**Computed band gap and effective hole mass for a set of crystals that contain nitrogen**

Listed below are the band gap and effective hole mass of 16 crystals that contain nitrogen, as calculated using PBEsol and the VASP 6.6.1 code. The structures entering these calculations had been optimized with PBE. The values of the mean atomic mass derive from the formula of each crystal, not from the calculations.

\begin{tabular}{lrrrr}
\hline
crystal & structure & band gap (eV) & mean atomic mass (u) & hole mass (mₑ) \\
\hline
Lu2ScInN4 & R3m & 0.84 & 71 & 0.402 \\
Hf2SiN4 & Cc & 2.24 & 63 & 2.070 \\
Hf3Si3N8 & R-3m & 1.30 & 52 & 0.661 \\
Ga3In2N5 & C2 & 0.48 & 51 & 0.161 \\
ScInN2 & R-3m & 1.80 & 47 & 0.409 \\
Zr3Ge3N8 & R3 & 1.10 & 43 & 1.415 \\
Zr3Ge3N8 & C2 & 1.59 & 43 & 0.942 \\
Zn4SiGe2SnN8 & P1 & 1.50 & 42 & 0.499 \\
YAlGa4N6 & Cm & 1.94 & 40 & 1.487 \\
Sc3InN4 & R-3m & 0.60 & 38 & 0.393 \\
YSc2GaN4 & R3m & 0.47 & 38 & 0.633 \\
Zr3Si3N8 & C2 & 1.57 & 34 & 1.387 \\
ScAlGa2N4 & P-42m & 2.36 & 33 & 1.657 \\
Mg2SiSnN4 & I-4 & 1.95 & 31 & 1.070 \\
Mg4SiGe3N8 & P1 & 2.87 & 28 & 1.808 \\
Mg4Si3GeN8 & P1 & 3.47 & 23 & 1.553 \\
\hline
\end{tabular}

In general, a larger band gap is accompanied by a larger effective hole mass. Not all crystals follow this pattern. The band gap is larger for ScInN2 (1.80 eV) than for Zr3Ge3N8 (R3) (1.10 eV), whereas the effective hole mass of ScInN2 (0.409 mₑ) is smaller than that of Zr3Ge3N8 (R3) (1.415 mₑ). The largest band gap in the table is that of Mg4Si3GeN8, at 3.47 eV, whereas YSc2GaN4, at 0.47 eV, has the smallest. Those 3 crystals that contain magnesium show a mean band gap of 2.76 eV, whereas the others show 1.37 eV.